Calculated outward shift of the neighbours, defect formation energy, maximum shift of a host atom and gap between filled and empty levels of oxygen vacancies

The table below lists the outward shift of the neighbours, defect formation energy, maximum shift of a host atom and gap between filled and empty levels of 11 oxygen vacancies, all calculated with PBEsol in the unnamed code.

```
crystal    crystal structure                                               defect  mean outward shift of neighbours (Å)  defect formation energy (eV)  max. shift of a host atom (Å)  gap between filled and empty levels (eV)
AlGa3O6                   R3            O vacancy (site 1 of 2), cell of 39 atoms                                 −0.07                          5.25                           0.47                                     2.475
Ca2GeO4               P2_1/c            O vacancy (site 4 of 4), cell of 27 atoms                                 −0.40                          3.65                           0.42                                     2.954
InAgSe2O8               C2/m            O vacancy (site 3 of 3), cell of 35 atoms                                 −0.20                          1.22                           0.35                                     0.912
Li3BiO4                 P2/c            O vacancy (5-fold site), cell of 31 atoms                                  0.11                          2.26                           0.31                                     0.711
Nb2O5                      –     O vacancy (site 1 of 5), sheet, cell of 27 atoms                                 −0.02                          5.73                           0.23                                     0.292
MgZnO2                   R3m  O vacancy (next to 1 Mg and 3 Zn), cell of 27 atoms                                 −0.14                          4.29                           0.21                                     2.082
Ca3SiO5                  R3m            O vacancy (site 5 of 9), cell of 26 atoms                                 −0.17                          5.76                           0.20                                     2.572
ZrHfTi2O8                 Cm            O vacancy (site 2 of 8), cell of 35 atoms                                  0.01                          5.73                           0.15                                     0.078
In2O3                   Pbcn            O vacancy (site 1 of 2), cell of 39 atoms                                 −0.01                          3.73                           0.15                                     0.779
ZrHf2TiO8                 Pm  O vacancy (next to 1 Hf and 2 Zr), cell of 23 atoms                                  0.00                          5.83                           0.11                                     0.039
ScAlO3                   R3c                          O vacancy, cell of 39 atoms                                 −0.01                          6.61                           0.05                                     1.870
```

- On the whole, a larger maximum shift of a host atom goes with a lower defect formation energy in this table.
- For the O vacancy in Nb2O5 and the O vacancy in In2O3 the tendency does not hold. With 0.23 Å, the maximum shift of a host atom of the O vacancy in Nb2O5 is larger than the 0.15 Å of the O vacancy in In2O3, yet its defect formation energy, 5.73 eV, is higher than 3.73 eV.
- Among these crystals, the highest defect formation energy belongs to the O vacancy in ScAlO3 (6.61 eV) and the lowest defect formation energy to the O vacancy in InAgSe2O8 (1.22 eV).

The defects are neutral, and their energies are for atoms exchanged with the pure elements.